# A table of point defects in crystals that contain oxygen with their maximum gap near the Fermi level, distance to the site's neighbours and change in volume per atom

The table below listed the maximum gap near the Fermi level, distance to the site's neighbours and change in volume per atom of 7 point defects in crystals that contain oxygen, all calculated with PBEsol in VASP.

```
crystal,crystal structure,defect,max. gap near the Fermi level (eV),mean distance to neighbours (Å),change in volume (%)
ZrHfO4,Cmmm,"Y-doped, cell of 24 atoms",3.914,2.220,2.5
ZrGeO4,I4_1/a,"Ga-doped, cell of 24 atoms",3.896,1.860,0.9
Mg4ZnO5,C2/m,20% F,1.786,2.338,8.4
LiNbO2,P6_3/mmc,12.5% Na,1.667,2.202,2.2
SrTiO3,I4/mcm,16.7% N,0.768,1.991,1.9
SnSiO4,Cmmm,"12.5% F, +0.8% biaxial strain in the (001) plane",0.479,1.825,12.7
WO3,P4/ncc,25% V,0.401,1.809,-1.6
```

On the whole, the distance to the site's neighbours was larger where the maximum gap near the Fermi level was larger. This did not hold for Ga-doped ZrGeO4 and LiNbO2 with 12.5% Na. Although the maximum gap near the Fermi level was larger for Ga-doped ZrGeO4 (3.896 eV) than for LiNbO2 with 12.5% Na (1.667 eV), the distance to the site's neighbours of Ga-doped ZrGeO4 (1.860 Å) was smaller than that of LiNbO2 with 12.5% Na (2.202 Å). The largest distance to the site's neighbours in the table belonged to Mg4ZnO5 with 20% F, at 2.338 Å, while WO3 with 25% V had the smallest distance to the site's neighbours, at 1.809 Å.